# Young's modulus, mean nearest-neighbour distance, bulk modulus and Poisson's ratio for a set of crystals of space group P2/m

The table lists the Young's modulus, mean nearest-neighbour distance, bulk modulus and Poisson's ratio of 16 crystals of space group P2/m, calculated with MACE-MPA-0 in MACE.

```
crystal,Young's modulus (GPa),mean nearest-neighbour distance (Å),bulk modulus (GPa),Poisson's ratio
TaMoAs4,216,2.597,150,0.2592
TaSbO5,245,1.952,176,0.2682
SiSn3O8,254,1.955,196,0.2849
Hf3GeO8,255,2.008,200,0.2876
Co4Ni8PdPt,254,2.478,205,0.2932
MnFeNi3Pd3,196,2.600,167,0.3046
Fe3NiPt3Ir,262,2.627,225,0.3060
CoNiPdPt,228,2.645,201,0.3106
SrLi8CdB4O12,81,1.655,73,0.3142
CoCu2Pt,186,2.608,175,0.3227
Ni2AgAu,133,2.715,138,0.3393
Co3PtTe4,89,2.639,96,0.3462
LaYCu2O4,96,1.957,110,0.3535
CoAgAu2Sn4,64,2.678,74,0.3560
Ti3Nb2Ru5,182,2.658,215,0.3589
TaNb2Re,214,2.751,254,0.3598
```

The Poisson's ratio and the mean nearest-neighbour distance generally rise together across the table. The tendency does not hold for SrLi8CdB4O12 and TaMoAs4. The Poisson's ratio of SrLi8CdB4O12 is higher, 0.3142 against 0.2592, but its mean nearest-neighbour distance, 1.655 Å, is smaller than that of TaMoAs4, 2.597 Å. One more deviation occurs between LaYCu2O4 and Fe3NiPt3Ir. Despite the higher Poisson's ratio of LaYCu2O4 (0.3535, compared with 0.3060 for Fe3NiPt3Ir), its mean nearest-neighbour distance is smaller: 1.957 Å against 2.627 Å. TaNb2Re shows the largest mean nearest-neighbour distance, 2.751 Å, while SrLi8CdB4O12 shows the smallest mean nearest-neighbour distance, 1.655 Å. CoNiPdPt and SrLi8CdB4O12 have nearly the same Poisson's ratio (0.3106 and 0.3142), but their mean nearest-neighbour distance differs clearly: 2.645 Å against 1.655 Å.